### Calculated outward shift of the neighbours and maximum shift of a host atom of point defects in crystals that contain silicon

Listed below are 14 point defects in crystals that contain silicon together with their outward shift of the neighbours and maximum shift of a host atom, as calculated in tblite at the GFN1-xTB level.

| crystal | crystal structure | defect | mean outward shift of neighbours (Å) | max. shift of a host atom (Å) |
|---|---|---|---|---|
| Si3Ge4Sn | Pmm2 | Ge vacancy (next to 4 Si), cell of 31 atoms | −0.104 | 0.222 |
| SiGe3C4 | Cm | C vacancy (site 4 of 4), cell of 31 atoms | 0.029 | 0.201 |
| Si3Ge4Sn3 | R3m | Ge-on-Sn antisite (next to 1 Ge and 3 Si), cell of 30 atoms | −0.154 | 0.157 |
| GeSiC2 | P-4m2 | Ge-on-Si antisite, cell of 32 atoms | 0.073 | 0.073 |
| Si5SnC6 | P3m1 | Sn-on-Si antisite (site 4 of 5), cell of 48 atoms | 0.179 | 0.181 |
| Si2Ge | I-4m2 | Si vacancy (next to 4 Ge), cell of 29 atoms | −0.139 | 0.141 |
| SiSn | R3m | Sn vacancy (next to 1 Si and 3 Sn), cell of 31 atoms | −0.557 | 0.721 |
| SiGe2Sn | P3m1 | Sn-on-Ge antisite (site 1 of 6), cell of 36 atoms | 0.155 | 0.168 |
| Si7Ge5 | P3m1 | Ge-on-Si antisite (site 4 of 7), cell of 48 atoms | 0.050 | 0.055 |
| Si4Ge4SnC | Cm | Si vacancy (site 3 of 4), cell of 29 atoms | −0.555 | 1.919 |
| SiGe5 | R3 | Si-on-Ge antisite (site 5 of 6), cell of 24 atoms | −0.024 | 0.041 |
| SiGe5Sn2 | P3m1 | Ge vacancy (site 5 of 5), −2.4% biaxial strain in the (0001) plane, cell of 31 atoms | −0.549 | 2.317 |
| Si3Ge3Sn | Imm2 | Sn vacancy (next to 2 Ge and 2 Si), cell of 27 atoms | −0.228 | 0.276 |
| Si3GeSnC3 | P3m1 | Ge vacancy, −1.5% biaxial strain in the (0001) plane, cell of 31 atoms | −0.403 | 0.440 |

As a general trend, a crystal with a larger outward shift of the neighbours tends to have a smaller maximum shift of a host atom. The trend does not hold for the Sn-on-Si antisite in Si5SnC6 and the Si-on-Ge antisite in SiGe5. Although the outward shift of the neighbours of the Sn-on-Si antisite in Si5SnC6 is larger (0.179 Å against −0.024 Å), its maximum shift of a host atom of 0.181 Å is larger than the 0.041 Å of the Si-on-Ge antisite in SiGe5. Compare the Sn vacancy in SiSn and the Si vacancy in Si4Ge4SnC: their outward shifts of the neighbours are almost equal, at −0.557 Å and −0.555 Å, whereas their maximum shifts of a host atom differ markedly, at 0.721 Å and 1.919 Å. The largest maximum shift of a host atom in the table belongs to the Ge vacancy in SiGe5Sn2, at 2.317 Å, and the smallest to the Si-on-Ge antisite in SiGe5, at 0.041 Å.